## Computed band gaps for a set of crystals of space group Pmm2

The table below lists the band gaps of 11 crystals of space group Pmm2, calculated with HSE06 in VASP. All structures were first relaxed with PBE and then used unchanged in the calculations. The mean atomic mass in the table is not a calculated result but follows directly from the chemical formula.

\begin{tabular}{lrr}
\hline
crystal & mean atomic mass (u) & band gap (eV) \\
\hline
GaInSbN & 80.1 & 0.0 \\
InBBiP & 91.4 & 0.0 \\
Ca2Ag2SbAs & 82.1 & 0.0 \\
In2SbAs & 106.6 & 0.0 \\
TaNb3N4 & 64.5 & 0.9 \\
CdSnSeS & 85.5 & 0.9 \\
YSc6GaN8 & 33.8 & 1.2 \\
MgCdSeS & 61.9 & 2.5 \\
Ba2ScTaO6 & 59.7 & 2.7 \\
ZrTiSn2O6 & 47.3 & 2.8 \\
BaSrTiSnO6 & 48.8 & 4.0 \\
\hline
\end{tabular}

Sorting the table by mean atomic mass shows the band gap generally decreasing, with some exceptions. For CdSnSeS and GaInSbN the pattern is reversed: CdSnSeS has the higher mean atomic mass (85.5 u vs 80.1 u) but the larger band gap (0.9 eV vs 0.0 eV).

A second departure from the trend is found for Ba2ScTaO6 and YSc6GaN8. Although the mean atomic mass of Ba2ScTaO6 is higher (59.7 u compared with 33.8 u), its band gap is larger, at 2.7 eV against 1.2 eV for YSc6GaN8. Averaged over the 3 crystals that contain oxygen, the band gap is 3.2 eV. The remaining crystals average 0.7 eV.